**Values of Fermi velocity, mean nearest-neighbour distance and density of states near the Fermi level obtained for crystals of space group Immm**

Calculations with PBE in CP2K gave the Fermi velocity, mean nearest-neighbour distance and density of states near the Fermi level of 9 crystals of space group Immm, which are collected in the table below. Unlike the other columns, the mean atomic mass was taken from the formula rather than calculated.

| crystal | mean Fermi velocity (×10⁵ m/s) | mean atomic mass (u) | mean nearest-neighbour distance (Å) | DOS within 0.2 eV of the Fermi level (states/eV per atom) |
|---|---|---|---|---|
| Al2Ni | 7.747 | 37.55 | 2.5493 | 0.264 |
| TaVSi2 | 5.482 | 72.02 | 2.5216 | 0.591 |
| NbPt2 | 6.035 | 161.02 | 2.8229 | 0.561 |
| ZrTaGe2 | 5.964 | 104.36 | 2.6984 | 0.460 |
| InAgBi2 | 8.938 | 160.16 | 3.0222 | 0.487 |
| AlW3 | 4.032 | 144.63 | 2.6847 | 0.661 |
| Ni2Mo | 3.752 | 71.11 | 2.5554 | 0.739 |
| ZrWGe2 | 5.877 | 105.08 | 2.6503 | 0.520 |
| ZrNbGe2 | 5.776 | 82.35 | 2.7109 | 0.457 |

On the whole, where the mean atomic mass was higher, the mean nearest-neighbour distance was larger too. One exception was AlW3, whose mean atomic mass of 144.63 u was higher than the 82.35 u of ZrNbGe2, while its mean nearest-neighbour distance, 2.6847 Å, was smaller than that of ZrNbGe2, 2.7109 Å. The mean nearest-neighbour distance ranged from 2.5216 Å for TaVSi2 to 3.0222 Å for InAgBi2.